## A table of net spin moment per atom, Fermi velocity and degree of spin polarisation near the Fermi level for crystals of three elements

For 7 crystals of three elements, the net spin moment per atom, Fermi velocity and degree of spin polarisation near the Fermi level were calculated with r2SCAN using the unnamed code, and the results are collected in the following table. Prior to the calculations reported here, each structure was relaxed with PBEsol.

\begin{tabular}{lrrrr}
\hline
crystal & structure & net moment per atom (μB) & mean Fermi velocity (×10⁵ m/s) & degree of spin polarisation (\%) \\
\hline
MgCuO2 & R-3m & 0.2 & 1.2 & 100.00 \\
ErNbC2 & R-3m & 0.7 & 1.0 & 90.29 \\
Fe2CoPd & P4/mmm & 2.0 & 5.8 & 29.35 \\
MgFeO2 & R-3m & 1.0 & 2.5 & 100.00 \\
MgCrO2 & R-3m & 1.0 & 1.5 & 84.14 \\
LiVSe2 & R-3m & 0.5 & 0.9 & 100.00 \\
Fe2CoNi & P4/mmm & 2.1 & 3.0 & 72.76 \\
\hline
\end{tabular}

The 3 crystals that contain iron have a mean degree of spin polarisation near the Fermi level of 67.37 %, the others one of 93.61 %. On the whole, a larger net spin moment per atom goes with a lower degree of spin polarisation near the Fermi level in this table. Against this trend, MgFeO2 has a larger net spin moment per atom than ErNbC2 (1.0 μB and 0.7 μB), but a degree of spin polarisation near the Fermi level that is higher, 100.00 % as opposed to 90.29 %.